Listed below are the density of states near the Fermi level, mean nearest-neighbour distance and formation energy of 7 crystals of two elements. All values were calculated with r2SCAN in the unnamed plane-wave code.

| crystal | structure | DOS within 0.2 eV of the Fermi level (states/eV per atom) | mean nearest-neighbour distance (Å) | formation energy (eV/atom) |
|---|---|---|---|---|
| SnC | WC type | 0.44 | 2.44 | 1.637 |
| CoTe | NiAs type | 0.72 | 2.60 | 0.065 |
| VMo3 | Fm-3m | 0.51 | 2.69 | -0.108 |
| Ta2C | CdI2 type | 0.22 | 2.19 | -0.731 |
| Al4Cu3 | C2/m | 0.32 | 2.58 | -0.109 |
| Al3Ru2 | I4/mmm | 0.24 | 2.54 | -0.771 |
| Si5C3 | P3m1 | 0.17 | 1.90 | 0.087 |

As a tendency, a higher density of states near the Fermi level is found together with a larger mean nearest-neighbour distance. VMo3 runs against this tendency: its mean nearest-neighbour distance is larger than that of CoTe (2.69 Å vs. 2.60 Å), but its density of states near the Fermi level is lower (0.51 states/eV per atom vs. 0.72 states/eV per atom). The mean nearest-neighbour distance is largest for VMo3 (2.69 Å) and smallest for Si5C3 (1.90 Å). Nearly equal mean nearest-neighbour distance does not imply similar density of states near the Fermi level: CoTe and Al4Cu3 have 2.60 Å and 2.58 Å, but 0.72 states/eV per atom and 0.32 states/eV per atom.